# Computed ionisation energy, electron affinity and band gap for films with (100) faces

For 8 films with (100) faces, the ionisation energy, electron affinity and band gap come from calculations with vdW-DF in SIESTA 5.4.2. The table collects them. These calculations start from structures relaxed with a different method, PBEsol.

| crystal | crystal structure | film | ionisation energy (eV) | electron affinity (eV) | band gap (eV) |
|---|---|---|---|---|---|
| SiGe4(100) | C2/m | 17.2 Å, H-capped | 4.6 | 3.8 | 0.831 |
| Pb5Te2Se3(100) | C2/m | 6.4 Å | 4.6 | 3.7 | 0.847 |
| GaIn2As3(100) | I-4m2 | 8.4 Å | 4.9 | 3.9 | 0.987 |
| Si2Sn(100) | Imma | 6.1 Å, H-capped | 4.8 | 3.7 | 1.103 |
| MgCd4Te3Se2(100) | I-4m2 | 6.7 Å | 5.2 | 3.6 | 1.547 |
| Sr2ZrTiO6(100) | I4/m | 11.2 Å | 6.0 | 2.9 | 3.048 |
| SiGeO4(100) | P2_1 | 4.4 Å | 8.4 | 4.3 | 4.140 |
| MgSiO3(100) | C2/m | 18.5 Å | 7.8 | 3.1 | 4.695 |

MgSiO3(100) has the largest band gap in the table, 4.695 eV. SiGe4(100) has the smallest, 0.831 eV. In general, a higher ionisation energy goes with a larger band gap. An exception to the trend: GaIn2As3(100) has a higher ionisation energy than Si2Sn(100) (4.9 eV against 4.8 eV), but a smaller band gap (0.987 eV against 1.103 eV).